# Crystals of the CsCl type that contain molybdenum, calculated volume per atom and density

Calculated volume per atom and density for 9 crystals of the CsCl type that contain molybdenum. Method PBE, program unnamed. The mean atomic mass column comes from the formula, not from the calculations.

```
crystal  volume per atom (Å³)  density (g/cm³)  mean atomic mass (u)
MoS                     13.58              7.8                  64.0
GaMo                    15.20              9.1                  82.8
HfMo                    18.38             12.4                 137.2
MoSe                    15.57              9.3                  87.5
KMo                     25.78              4.3                  67.5
BeMo                    12.01              7.3                  52.5
MoPb                    19.84             12.7                 151.6
MoP                     13.55              7.8                  63.5
CdMo                    17.70              9.8                 104.2
```

Range of volume per atom: from 12.01 Å³ for BeMo to 25.78 Å³ for KMo. In most rows a higher mean atomic mass goes with a larger volume per atom. CdMo vs KMo: the mean atomic mass of CdMo is higher (104.2 u vs 67.5 u), its volume per atom smaller (17.70 Å³ vs 25.78 Å³). Contrary to the trend.